### Table of minimum direct gaps for crystals that contain carbon

The following table contains calculated minimum direct gaps for 13 crystals that contain carbon. The calculations were done with HSE03 in VASP. Before these calculations, I relaxed all structures with PBE. The mean atomic mass follows from the formula alone and is not a result of the calculations.

\begin{tabular}{lrrr}
\hline
crystal & structure & minimum direct gap (eV) & mean atomic mass (u) \\
\hline
ZrSiC2 & P6\_3mc & 1.2 & 35.83 \\
SnC & P6\_3mc & 1.3 & 65.36 \\
Ti2Si3C5 & P3m1 & 1.7 & 24.00 \\
TiSi2C3 & P6\_3mc & 1.8 & 23.34 \\
Cu4SiCO6 & C2 & 2.8 & 32.52 \\
Si5SnC6 & P3m1 & 3.1 & 27.60 \\
SiCO4 & Cmmm & 3.4 & 17.35 \\
SiC & P-6m2 & 3.5 & 20.05 \\
SiC7 & P-43m & 3.8 & 14.02 \\
Si2GeC3 & P6\_3mc & 4.0 & 27.47 \\
SiC & R3m & 4.1 & 20.05 \\
Li4SiCO6 & C2 & 5.3 & 13.65 \\
SiC & zinc blende & 5.5 & 20.05 \\
\hline
\end{tabular}

The smallest minimum direct gap in this set is that of ZrSiC2 (1.2 eV), and the largest is that of SiC (zinc blende) (5.5 eV). Looking at the minimum direct gaps and mean atomic masses together, a larger minimum direct gap is mostly accompanied by a lower mean atomic mass. This does not hold for Si2GeC3 and SiCO4. Although the minimum direct gap of Si2GeC3 is larger (4.0 eV compared with 3.4 eV), its mean atomic mass of 27.47 u is higher than the 17.35 u of SiCO4. Likewise, SiC (zinc blende) does not follow the trend when compared with SiC7. With a minimum direct gap of 5.5 eV, SiC (zinc blende) exceeds the 3.8 eV of SiC7, while its mean atomic mass (20.05 u) is higher than the 14.02 u found for SiC7.